Computed formation energy and density of states near the Fermi level for a set of crystals that contain niobium

Calculated values of formation energy and density of states near the Fermi level are reported here for 17 crystals that contain niobium. They were obtained with SIESTA 5.4.2 at the vdW-DF-cx level.

```
crystal      structure  formation energy (eV/atom)  DOS within 0.2 eV of the Fermi level (states/eV per atom)
NbPtIrW5          Pmm2                       -0.06                                                        1.0
TaNbP2          P4/mmm                       -0.58                                                        0.7
TaNbW2          P4/mmm                       -0.08                                                        0.6
HfNbTe3S          P3m1                       -0.79                                                        0.6
TaNbS5            Amm2                       -0.80                                                        0.6
NbPt2S6           C2/m                       -0.77                                                        0.6
NbMo2Te4Se2       P3m1                       -0.45                                                        0.5
TiNbSi2           Cmmm                       -0.48                                                        0.5
HfTa2Nb2N5        R-3m                       -1.50                                                        0.4
ZrNbPb2O6         I4mm                       -2.51                                                        0.4
Hf3NbN4           R-3m                       -1.97                                                        0.3
NbCr2N3           Immm                       -1.02                                                        0.3
NbWO5             I4mm                       -2.34                                                        0.3
BaCaNb2O6        Fm-3m                       -3.10                                                        0.3
TaNbN2           P-6m2                       -1.53                                                        0.2
Sr2TiNbO6       P4/mmm                       -3.44                                                        0.2
Nb2PdS6           C2/m                       -1.04                                                        0.2
```

Across the table, the formation energy is highest for NbPtIrW5 (-0.06 eV/atom) and lowest for Sr2TiNbO6 (-3.44 eV/atom). Crystals with a higher formation energy generally also have a higher density of states near the Fermi level, although the trend is not without exceptions.

The trend does not hold for Nb2PdS6 and ZrNbPb2O6. The formation energy is higher for Nb2PdS6 (-1.04 eV/atom) than for ZrNbPb2O6 (-2.51 eV/atom), but the density of states near the Fermi level of Nb2PdS6, 0.2 states/eV per atom, is lower than the 0.4 states/eV per atom of ZrNbPb2O6. A comparison of TaNbN2 with BaCaNb2O6 gives a further counter-example. Despite its higher formation energy (-1.53 eV/atom, against -3.10 eV/atom for BaCaNb2O6), TaNbN2 shows a density of states near the Fermi level of 0.2 states/eV per atom, which is lower than the value of 0.3 states/eV per atom obtained for BaCaNb2O6. Averaged over the 4 crystals that contain oxygen, the formation energy is -2.85 eV/atom. For the other crystals the average is -0.85 eV/atom.